## Crystals that contain niobium: calculated density and mean nearest-neighbour distance

The values in the table below are the density and mean nearest-neighbour distance of 10 crystals that contain niobium, calculated with PBE+D3(BJ)-ATM using the unnamed plane-wave code. The mean atomic mass is listed only for reference, since it follows from the formula rather than from the calculations.

| crystal | structure | density (g/cm³) | mean nearest-neighbour distance (Å) | mean atomic mass (u) |
|---|---|---|---|---|
| NbAs | WC type | 8.1 | 2.612 | 83.91 |
| NbAs | I4_1md | 8.1 | 2.606 | 83.91 |
| NbP | I4_1md | 6.6 | 2.518 | 61.94 |
| NbCu3Se3S | R3m | 5.4 | 2.361 | 69.06 |
| NbN | WC type | 8.3 | 2.222 | 53.46 |
| ZrNbO4 | P4/mmm | 6.5 | 2.170 | 41.35 |
| NaNbO3 | cubic perovskite | 4.4 | 2.143 | 32.78 |
| NbO2 | I4_1/amd | 5.9 | 2.011 | 41.63 |
| NaNbO3 | R3c | 4.5 | 1.993 | 32.78 |
| NaNbO3 | R-3 | 4.2 | 1.986 | 32.78 |

The largest mean nearest-neighbour distance belongs to NbAs (WC type) and the smallest mean nearest-neighbour distance belongs to NaNbO3 (R-3), with values of 2.612 Å and 1.986 Å. The mean nearest-neighbour distance and the mean atomic mass broadly go together here, so that a larger mean nearest-neighbour distance usually comes with a higher mean atomic mass. NbP and NbCu3Se3S go against the trend. With a mean nearest-neighbour distance of 2.518 Å, NbP lies above NbCu3Se3S at 2.361 Å, while its mean atomic mass is lower, at 61.94 u against 69.06 u.